**Calculated electron affinity and ionisation energy for films with (11-20) faces**

I calculated the electron affinity and ionisation energy of 7 films with (11-20) faces with PBE+D3 in CP2K 2026.2, and the table below lists the results. The geometries come from an earlier relaxation with r2SCAN.

| crystal | crystal structure | film | electron affinity (eV) | ionisation energy (eV) |
|---|---|---|---|---|
| Si2GeSn(11-20) | R3m | 10.3 Å, H-capped | 3.465 | 4.55 |
| MgZnO2(11-20) | R-3m | 7.5 Å | 4.059 | 4.80 |
| Al2InSb3(11-20) | P3m1 | 8.9 Å | 3.953 | 4.80 |
| AlSb(11-20) | wurtzite | 8.7 Å | 3.705 | 5.04 |
| KHgAs(11-20) | P6_3/mmc | 4.5 Å | 1.633 | 2.66 |
| ZnHgTeSe(11-20) | R3m | 8.6 Å | 4.305 | 5.29 |
| SrZn2N2(11-20) | P-3m1 | 5.4 Å | 3.265 | 3.33 |

Where the electron affinity is larger, the ionisation energy tends to be higher too, with some exceptions. Compare MgZnO2(11-20) with AlSb(11-20): the first has the larger electron affinity (4.059 eV against 3.705 eV) and still the lower ionisation energy (4.80 eV against 5.04 eV). ZnHgTeSe(11-20) has the largest electron affinity in the table, 4.305 eV, and KHgAs(11-20) the smallest, 1.633 eV.